The table below lists the minimum direct gap, ionisation energy and electron affinity of 6 films with (110) faces, all calculated with optB88-vdW in SIESTA. The structures themselves come from an earlier relaxation with r2SCAN, not from the method used for the properties.

```
crystal,crystal structure,film,minimum direct gap (eV),ionisation energy (eV),electron affinity (eV)
Rb2SiF6(110),Fm-3m,5.9 Å,7.0,8.063,1.052
SiGe(110),zinc blende,"7.8 Å, H-capped",1.4,4.713,3.325
Ba2MgSO6(110),Fm-3m,8.2 Å,1.1,4.765,3.629
ZnSnSb2(110),I-42d,4.4 Å,0.8,4.846,4.290
InSb(110),zinc blende,11.5 Å,0.6,4.534,3.980
Al4CO4(110),Cmc2_1,9.6 Å,0.2,4.320,4.153
```

The minimum direct gap ranges from 0.2 eV for Al4CO4(110) up to 7.0 eV for Rb2SiF6(110). If you sort the table by electron affinity, you will find that a larger electron affinity generally means a smaller minimum direct gap. One exception is worth pointing out: ZnSnSb2(110) has a larger electron affinity than InSb(110) (4.290 eV against 3.980 eV), but its minimum direct gap is larger, 0.8 eV compared with 0.6 eV.